**Density of states near the Fermi level, mean nearest-neighbour distance, density and formation energy of crystals that contain niobium**

Here we give the density of states near the Fermi level, mean nearest-neighbour distance, density and formation energy of 10 crystals that contain niobium. The values come from PBEsol calculations in VASP.

| crystal | structure | DOS within 0.2 eV of the Fermi level (states/eV per atom) | mean nearest-neighbour distance (Å) | density (g/cm³) | formation energy (eV/atom) |
|---|---|---|---|---|---|
| CaNb2PbO6 | P4mm | 0.3 | 2.13 | 6.781 | -2.4891 |
| ZrNbN2 | P4/mmm | 0.4 | 2.23 | 7.913 | -1.5770 |
| NbSiP | P4/nmm | 0.2 | 2.53 | 5.672 | -0.7812 |
| Zr3NbSi4 | Pmmm | 0.5 | 2.67 | 5.731 | -0.5648 |
| NbMo3C2N2 | P3m1 | 0.3 | 2.17 | 8.749 | -0.4998 |
| NbPt6Mo | P-6m2 | 0.6 | 2.72 | 18.584 | -0.4719 |
| Ta3NbSi4 | Pmm2 | 0.4 | 2.65 | 9.933 | -0.3680 |
| Nb6BiSb | Pm-3 | 0.5 | 2.69 | 10.072 | -0.1866 |
| Ti9Nb | P-6m2 | 1.2 | 2.83 | 5.190 | 0.0326 |
| NbSi4Ge4C | R3m | 0.4 | 2.26 | 4.425 | 0.3403 |

Crystals with a larger mean nearest-neighbour distance mostly have a higher density of states near the Fermi level as well. There are exceptions. ZrNbN2 and NbSiP are a counterexample. With 2.53 Å against 2.23 Å, NbSiP has the larger mean nearest-neighbour distance. But its density of states near the Fermi level is lower: 0.2 states/eV per atom, against 0.4 states/eV per atom for ZrNbN2. Ti9Nb has the highest density of states near the Fermi level in the table, 1.2 states/eV per atom. NbSiP has the lowest, 0.2 states/eV per atom.